The distance to the site's neighbours, density of states near the Fermi level and substitution energy shown here for 10 carbon-doped crystals come from r2SCAN calculations run in VASP.

| crystal | crystal structure | defect | mean distance to neighbours (Å) | DOS within 0.4 eV of the Fermi level (states/eV per atom) | substitution energy (eV) |
|---|---|---|---|---|---|
| Nb3B2 | P4/mbm | C-doped, cell of 30 atoms | 1.7863 | 0.28 | 0.9 |
| TaN | NiAs type | C-doped, cell of 36 atoms | 2.1978 | 0.19 | 1.1 |
| MoP | WC type | C-doped, cell of 36 atoms | 2.3488 | 0.40 | 2.3 |
| Zr4O | Pm-3m | C-doped, cell of 35 atoms | 2.2780 | 0.75 | 4.0 |
| Ta4N5 | I4/m | C-doped, cell of 36 atoms | 2.0663 | 0.17 | 1.5 |
| HfTi3N2 | Amm2 | C-doped, cell of 24 atoms | 2.1340 | 0.47 | 1.9 |
| HfB2 | P6/mmm | C-doped, cell of 24 atoms | 1.7749 | 0.13 | 2.2 |
| Na2BrN | P-6m2 | C-doped, cell of 32 atoms | 1.2087 | 0.27 | -0.4 |
| AlRe3 | Cmcm | C-doped, cell of 24 atoms | 2.5378 | 0.64 | 2.9 |
| In2PN | R3m | C-doped, cell of 28 atoms | 2.2354 | 0.13 | 1.8 |

Substitution energy ranges from -0.4 eV for C-doped Na2BrN to 4.0 eV for C-doped Zr4O. Distance to the site's neighbours and substitution energy tend to rise together here: a higher substitution energy mostly comes with a larger distance to the site's neighbours. Not every pair follows this. For C-doped HfB2, the substitution energy is higher than for C-doped TaN (2.2 eV against 1.1 eV), but the distance to the site's neighbours is smaller (1.7749 Å against 2.1978 Å). The 5 crystals that contain nitrogen have a mean substitution energy of 1.2 eV, the others one of 2.5 eV. Neutral defects are assumed throughout, and the energies are for exchange of atoms with the pure elements.